Computed mean nearest-neighbour distance and band gap of crystals of space group I4_1/amd

We calculated the mean nearest-neighbour distance and band gap of 6 crystals of space group I4_1/amd with LDA in VASP 6.6.1, and the table collects the results.

| crystal | mean nearest-neighbour distance (Å) | band gap (eV) |
|---|---|---|
| Sb | 3.081 | 0.00 |
| CeO2 | 2.209 | 1.72 |
| TaO2 | 1.995 | 0.00 |
| NbO2 | 1.990 | 0.00 |
| VO2 | 1.885 | 0.00 |
| Al | 2.696 | 0.00 |

- Sb has the largest mean nearest-neighbour distance in the table, 3.081 Å, and VO2 the smallest, 1.885 Å.
- Sorting the crystals by mean nearest-neighbour distance gives no clear pattern in their band gap.
- One element descends its group in the series VO2 1.885 Å, NbO2 1.990 Å, TaO2 1.995 Å, and the mean nearest-neighbour distance becomes larger at each step.